The table below lists mean nearest-neighbour distance and formation energy for 8 crystals of space group Imma. These are calculated values, obtained with PET-OMat-S using UPET.

| crystal | mean nearest-neighbour distance (Å) | formation energy (eV/atom) |
|---|---|---|
| TiCrN2 | 2.08 | -1.104 |
| AlGaS3 | 2.32 | -0.652 |
| FeNiB2 | 1.96 | -0.300 |
| ScMnCo | 2.52 | -0.266 |
| FePdB2 | 2.00 | -0.089 |
| TiTaMo | 2.74 | -0.058 |
| KPbP | 3.25 | -0.016 |
| GaInAs2 | 2.74 | 0.005 |

Crystals with a larger mean nearest-neighbour distance tend to have a higher formation energy as well, though this is a tendency rather than a strict rule. The trend does not hold everywhere. TiCrN2 has a larger mean nearest-neighbour distance than FeNiB2 (2.08 Å vs. 1.96 Å), and still its formation energy (-1.104 eV/atom) is lower than that of FeNiB2 (-0.300 eV/atom). Of all the entries, KPbP comes out with the largest mean nearest-neighbour distance (3.25 Å) and FeNiB2 with the smallest (1.96 Å).